**Calculated change in volume per atom and distance to the site's neighbours of point defects in crystals that contain iridium**

The table lists change in volume per atom and distance to the site's neighbours for 7 point defects in crystals that contain iridium, calculated with r2SCAN in VASP 6.6.1.

```json
[
  {"crystal": "V3Ir", "crystal structure": "Pm-3n", "defect": "12.5% Pt", "change in volume (%)": 0.22, "mean distance to neighbours (Å)": 2.68},
  {"crystal": "PtIrSi2", "crystal structure": "Pmn2_1", "defect": "12.5% Ru", "change in volume (%)": -0.27, "mean distance to neighbours (Å)": 2.64},
  {"crystal": "Sc4Zn2CuIr", "crystal structure": "R-3m", "defect": "Zr-doped, cell of 32 atoms", "change in volume (%)": 0.27, "mean distance to neighbours (Å)": 2.83},
  {"crystal": "IrRu5", "crystal structure": "R32", "defect": "Pt-doped, cell of 24 atoms", "change in volume (%)": 0.28, "mean distance to neighbours (Å)": 2.70},
  {"crystal": "IrRu3", "crystal structure": "P-3m1", "defect": "25% Fe", "change in volume (%)": -0.79, "mean distance to neighbours (Å)": 2.68},
  {"crystal": "Al6Cu3IrRu4", "crystal structure": "Amm2", "defect": "16.7% Ga", "change in volume (%)": 0.31, "mean distance to neighbours (Å)": 2.76},
  {"crystal": "Ti3IrSi4", "crystal structure": "Pm", "defect": "25% Ga", "change in volume (%)": 2.02, "mean distance to neighbours (Å)": 2.61}
]
```

The data give no consistent trend of change in volume per atom with distance to the site's neighbours. Across the table, the change in volume per atom ranges from -0.79 % for IrRu3 with 25% Fe to 2.02 % for Ti3IrSi4 with 25% Ga.